The following table gives electron affinity and ionisation energy for 16 films with (010) faces. Each value is a calculated one. The method is r2SCAN+rVV10, and the program is VASP 6.6.1. All structures were first relaxed with r2SCAN. The calculations here used those structures.

| crystal | crystal structure | film | electron affinity (eV) | ionisation energy (eV) |
|---|---|---|---|---|
| TiGeO4(010) | Cmmm | 9.6 Å | 6.7 | 7.8 |
| ZrGeO4(010) | Cmmm | 6.7 Å | 5.5 | 7.8 |
| SnSiO4(010) | Cmmm | 12.9 Å | 5.4 | 7.6 |
| NbVO5(010) | Cm | 9.2 Å | 5.0 | 7.0 |
| GaIn2Sb2As(010) | Imm2 | 19.9 Å | 4.6 | 4.7 |
| GaIn2Sb3(010) | Imm2 | 6.8 Å | 4.5 | 4.7 |
| AlGaS3(010) | Cc | 12.8 Å | 4.2 | 6.7 |
| BaAg2SnS4(010) | I222 | 10.7 Å | 4.1 | 5.6 |
| ZnHg2Te3(010) | Imm2 | 6.9 Å | 3.9 | 5.2 |
| LiHC2O2(010) | P-1 | 4.7 Å | 3.2 | 6.5 |
| Si5Sn(010) | Imm2 | 5.9 Å, H-capped | 3.2 | 4.5 |
| TlBS3(010) | P2_1/c | 17.6 Å | 2.8 | 4.9 |
| Sc2HfGeO7(010) | Cm | 13.2 Å | 2.5 | 6.9 |
| YScInN3(010) | Imm2 | 7.0 Å | 2.4 | 4.0 |
| Bi2O3(010) | P2_1/c | 8.1 Å | 2.4 | 5.3 |
| ZrO2(010) | P2_1/c | 5.2 Å | 1.4 | 4.0 |

- In this table, the electron affinity of TiGeO4(010) is the largest, at 6.7 eV. That of ZrO2(010) is the smallest, at 1.4 eV.
- In most cases, a higher ionisation energy comes with a larger electron affinity.
- Sc2HfGeO7(010) and GaIn2Sb2As(010) break the pattern. The ionisation energy is 6.9 eV for Sc2HfGeO7(010) and 4.7 eV for GaIn2Sb2As(010). The electron affinity is 2.5 eV for Sc2HfGeO7(010) and 4.6 eV for GaIn2Sb2As(010), so that of Sc2HfGeO7(010) is smaller.
- LiHC2O2(010) and GaIn2Sb3(010) are another exception. LiHC2O2(010) has the higher ionisation energy, with 6.5 eV against 4.7 eV. Yet its electron affinity is smaller than that of GaIn2Sb3(010), with 3.2 eV against 4.5 eV.